Table of formation energy and Drude plasma energy for crystals of the CsCl type that contain molybdenum

We calculated formation energy and Drude plasma energy for 7 crystals of the CsCl type that contain molybdenum. The method was r2SCAN. The program was the unnamed code. The results are listed below.

| crystal | formation energy (eV/atom) | Drude plasma energy (eV) |
|---|---|---|
| TaMo | -0.20 | 8.036 |
| NbMo | -0.13 | 8.350 |
| VMo | -0.13 | 7.894 |
| TiMo | -0.01 | 8.529 |
| WMo | -0.01 | 7.352 |
| ZrMo | 0.11 | 8.542 |
| NiMo | 0.35 | 6.607 |

In this table, Drude plasma energy and formation energy show no clear relation. The formation energy ranges from -0.20 eV/atom for TaMo to 0.35 eV/atom for NiMo.